Below are distance to the site's neighbours, density of states near the Fermi level and maximum atomic spin moment for 10 iron-doped crystals. All values come from PBEsol calculations run in the unnamed plane-wave code.

```json
[
  {"crystal": "TiCo3", "crystal structure": "Cu3Au type", "defect": "Fe-doped, cell of 32 atoms", "mean distance to neighbours (Å)": 2.502, "DOS within 0.4 eV of the Fermi level (states/eV per atom)": 1.344, "max. spin moment of an atom (μB)": 1.5},
  {"crystal": "CoRh", "crystal structure": "WC type", "defect": "Fe-doped, cell of 36 atoms", "mean distance to neighbours (Å)": 2.603, "DOS within 0.4 eV of the Fermi level (states/eV per atom)": 1.249, "max. spin moment of an atom (μB)": 2.7},
  {"crystal": "Co", "crystal structure": "fcc", "defect": "Fe-doped, cell of 27 atoms", "mean distance to neighbours (Å)": 2.469, "DOS within 0.4 eV of the Fermi level (states/eV per atom)": 1.115, "max. spin moment of an atom (μB)": 2.5},
  {"crystal": "MnPt", "crystal structure": "P4/mmm", "defect": "Fe-doped, cell of 32 atoms", "mean distance to neighbours (Å)": 2.691, "DOS within 0.4 eV of the Fermi level (states/eV per atom)": 0.607, "max. spin moment of an atom (μB)": 3.4},
  {"crystal": "TiCrC2", "crystal structure": "R-3m", "defect": "Fe-doped, cell of 28 atoms", "mean distance to neighbours (Å)": 2.023, "DOS within 0.4 eV of the Fermi level (states/eV per atom)": 0.539, "max. spin moment of an atom (μB)": 1.4},
  {"crystal": "InPd", "crystal structure": "CsCl type", "defect": "Fe-doped, cell of 32 atoms", "mean distance to neighbours (Å)": 2.740, "DOS within 0.4 eV of the Fermi level (states/eV per atom)": 0.419, "max. spin moment of an atom (μB)": 3.1},
  {"crystal": "MnNi3O4", "crystal structure": "P2/m", "defect": "Fe-doped, cell of 32 atoms", "mean distance to neighbours (Å)": 2.071, "DOS within 0.4 eV of the Fermi level (states/eV per atom)": 0.378, "max. spin moment of an atom (μB)": 3.7},
  {"crystal": "TaAl3", "crystal structure": "I4/mmm", "defect": "Fe-doped, cell of 36 atoms", "mean distance to neighbours (Å)": 2.776, "DOS within 0.4 eV of the Fermi level (states/eV per atom)": 0.292, "max. spin moment of an atom (μB)": 2.6},
  {"crystal": "Sr2TiMoO6", "crystal structure": "I4/m", "defect": "Fe-doped, cell of 40 atoms", "mean distance to neighbours (Å)": 2.022, "DOS within 0.4 eV of the Fermi level (states/eV per atom)": 0.290, "max. spin moment of an atom (μB)": 3.3},
  {"crystal": "WSi2", "crystal structure": "I4/mmm", "defect": "Fe-doped, cell of 27 atoms", "mean distance to neighbours (Å)": 2.573, "DOS within 0.4 eV of the Fermi level (states/eV per atom)": 0.167, "max. spin moment of an atom (μB)": 1.4}
]
```

Fe-doped TaAl3 and Fe-doped Sr2TiMoO6 mark the two ends of the range in distance to the site's neighbours, with 2.776 Å and 2.022 Å. The table shows no clear relation between maximum atomic spin moment and distance to the site's neighbours.